**Crystals that contain bismuth and their mean nearest-neighbour distance, density and band gap**

The mean nearest-neighbour distance, density and band gap of 13 crystals that contain bismuth follow. They were calculated with Quantum ESPRESSO, using rVV10. The mean atomic mass is not a calculated result. It follows from the formula.

| crystal | mean nearest-neighbour distance (Å) | density (g/cm³) | mean atomic mass (u) | band gap (eV) |
|---|---|---|---|---|
| Li3Bi (Fm-3m) | 2.92 | 4.98 | 57.45 | 0.40 |
| InBiS3 (R3m) | 2.71 | 5.61 | 84.00 | 0.98 |
| Ge2BiSbSe5 (P3m1) | 2.81 | 5.91 | 96.76 | 0.00 |
| SnBiSbTe4 (R3m) | 3.14 | 6.56 | 137.12 | 0.20 |
| InBiTe3 (Cm) | 3.04 | 6.83 | 141.32 | 0.00 |
| Bi4TeSe5 (Cm) | 2.97 | 7.21 | 135.84 | 0.19 |
| Bi2Te2Se (Cm) | 3.07 | 7.24 | 150.43 | 0.25 |
| Bi2Te3 (R3m) | 3.15 | 7.29 | 160.15 | 0.17 |
| YBi2ClO4 (P4/mmm) | 2.42 | 7.35 | 75.79 | 1.24 |
| LaBi2ClO4 (P4/mmm) | 2.45 | 7.45 | 82.04 | 1.13 |
| PbBi2Te4 (R-3m) | 3.19 | 7.49 | 162.22 | 0.39 |
| LaBi (rock salt) | 3.34 | 7.73 | 173.94 | 0.00 |
| Au2Bi (cubic Laves) | 3.05 | 14.82 | 200.97 | 0.00 |

The band gap and the mean atomic mass tend to move in opposite directions. A larger band gap usually comes with a lower mean atomic mass. Not every pair fits. For PbBi2Te4 the band gap is 0.39 eV and the mean atomic mass is 162.22 u. For Ge2BiSbSe5 they are 0.00 eV and 96.76 u. The mean atomic mass of PbBi2Te4 is higher, although its band gap is larger.